PET-OMAD-S calculations in UPET 0.3.1 gave the mean nearest-neighbour distance and surface energy listed here for 13 films that contain silicon.

| crystal | crystal structure | film | mean nearest-neighbour distance (Å) | surface energy (J/m²) |
|---|---|---|---|---|
| Si2GeC(11-20) | P3m1 | 8.5 Å | 2.009 | 0.464 |
| SiGe5C2(11-20) | P3m1 | 5.4 Å | 2.089 | 0.787 |
| Mg2Si(110) | antifluorite | 11.2 Å | 2.709 | 0.892 |
| NiRuSi4(101) | P4/mmm | 9.5 Å | 2.327 | 1.305 |
| SiGeO4(010) | Pc | 7.1 Å | 1.629 | 1.502 |
| HfSiC2(11-20) | R3m | 8.3 Å | 1.931 | 1.505 |
| ScVSiGe(010) | Pmc2_1 | 10.1 Å | 2.508 | 1.899 |
| TaSiGe(0001) | P3_212 | 8.9 Å | 2.591 | 1.981 |
| TiVSi4(010) | Amm2 | 6.9 Å | 2.446 | 2.017 |
| NbSi2(0001) | P6_222 | 4.4 Å | 2.509 | 2.106 |
| W2MoSi6(001) | Fmmm | 13.6 Å | 2.539 | 2.219 |
| Ru2Si(001) | Pnma | 7.4 Å | 2.411 | 2.526 |
| SiC(11-20) | R-3m | 9.2 Å | 1.688 | 2.567 |

There is no clear link between mean nearest-neighbour distance and surface energy here. SiC(11-20) has the highest surface energy in the table, 2.567 J/m², and Si2GeC(11-20) the lowest surface energy, 0.464 J/m².